The table lists substitution energy, distance to the site's neighbours and change in volume per atom for 12 indium-doped crystals, calculated with LDA in GPAW 26.7.0.

<table>
<tr><th>crystal</th><th>crystal structure</th><th>defect</th><th>substitution energy (eV)</th><th>mean distance to neighbours (Å)</th><th>change in volume (%)</th></tr>
<tr><td>Ge2SnTe2Se</td><td>P3m1</td><td>In-doped, cell of 24 atoms</td><td>−0.2</td><td>3.021</td><td>0.2</td></tr>
<tr><td>Ge6SnPb</td><td>P3m1</td><td>In-doped, cell of 32 atoms</td><td>0.0</td><td>2.604</td><td>1.0</td></tr>
<tr><td>SiGe3</td><td>C2/m</td><td>In-doped, +1% biaxial strain in the (11-20) plane, cell of 32 atoms</td><td>0.5</td><td>2.530</td><td>0.5</td></tr>
<tr><td>LiMg2Ga</td><td>Heusler</td><td>In-doped, cell of 32 atoms</td><td>0.7</td><td>2.885</td><td>2.2</td></tr>
<tr><td>BaCdAsF</td><td>P4/nmm</td><td>In-doped, cell of 32 atoms</td><td>0.8</td><td>2.948</td><td>0.8</td></tr>
<tr><td>Ti4AlGeC2</td><td>P-6m2</td><td>In-doped, cell of 32 atoms</td><td>0.8</td><td>2.911</td><td>1.6</td></tr>
<tr><td>ZnCd3S4</td><td>P-43m</td><td>In-doped, cell of 32 atoms</td><td>0.9</td><td>2.501</td><td>1.2</td></tr>
<tr><td>SiGe</td><td>R-3m</td><td>In-doped, cell of 28 atoms</td><td>1.0</td><td>2.531</td><td>1.9</td></tr>
<tr><td>ZnCdSeS</td><td>P3m1</td><td>In-doped, cell of 36 atoms</td><td>1.1</td><td>2.556</td><td>1.1</td></tr>
<tr><td>SnO2</td><td>P4_2/mnm</td><td>In-doped, +3% biaxial strain in the (001) plane, cell of 24 atoms</td><td>2.4</td><td>2.139</td><td>0.7</td></tr>
<tr><td>Si3Ge3N8</td><td>R3</td><td>In-doped, cell of 28 atoms</td><td>2.6</td><td>2.036</td><td>3.1</td></tr>
<tr><td>SiC</td><td>zinc blende</td><td>In-doped, cell of 54 atoms</td><td>4.4</td><td>2.102</td><td>1.7</td></tr>
</table>

The distance to the site's neighbours is largest for In-doped Ge2SnTe2Se and smallest for In-doped Si3Ge3N8, at 3.021 Å and 2.036 Å. Where the distance to the site's neighbours is larger, the substitution energy is lower in most cases. Not every pair follows this. For In-doped BaCdAsF the distance to the site's neighbours is 2.948 Å, for In-doped Ge6SnPb it is 2.604 Å, yet the substitution energy of In-doped BaCdAsF, at 0.8 eV, is higher than the 0.0 eV of In-doped Ge6SnPb. In-doped SnO2 (distance to the site's neighbours 2.139 Å, substitution energy 2.4 eV) and In-doped SiC (distance to the site's neighbours 2.102 Å, substitution energy 4.4 eV) match in distance to the site's neighbours but not in substitution energy. Averaged over the 4 crystals that contain silicon, the distance to the site's neighbours is 2.300 Å, against 2.696 Å for the remaining ones.

All defects are taken as neutral. Energies refer to exchange of atoms with the pure elements.